The table below lists the densities of states near the Fermi level of 12 crystals of space group P4/mmm, as I calculated them with LDA in Quantum ESPRESSO. The crystal structures come from an earlier relaxation with r2SCAN. I did not calculate the mean atomic mass. It follows directly from the formula of each crystal.

| crystal | DOS within 0.2 eV of the Fermi level (states/eV per atom) | mean atomic mass (u) |
|---|---|---|
| Ti5Al4Cu | 0.867 | 41.1 |
| In4NiAg | 0.383 | 104.3 |
| Cd2TeSe | 0.433 | 107.8 |
| V3Cr5 | 0.613 | 51.6 |
| Mg2ZnHgO4 | 0.103 | 47.3 |
| Mg2ZnGeO4 | 0.071 | 31.3 |
| TiTaC2 | 0.305 | 63.2 |
| Ba2TaIrO6 | 0.289 | 74.4 |
| AlSnTe2 | 0.428 | 100.2 |
| MnCoPd6 | 1.314 | 94.0 |
| Al4GaIr5 | 0.361 | 113.9 |
| Al2CoRu | 0.607 | 53.5 |

The density of states near the Fermi level of MnCoPd6, 1.314 states/eV per atom, is the highest in the table, and that of Mg2ZnGeO4, 0.071 states/eV per atom, is the lowest. I see no clear relation between the mean atomic mass and the density of states near the Fermi level in this table. The 3 crystals that contain oxygen have a mean density of states near the Fermi level of 0.154 states/eV per atom, the others one of 0.590 states/eV per atom.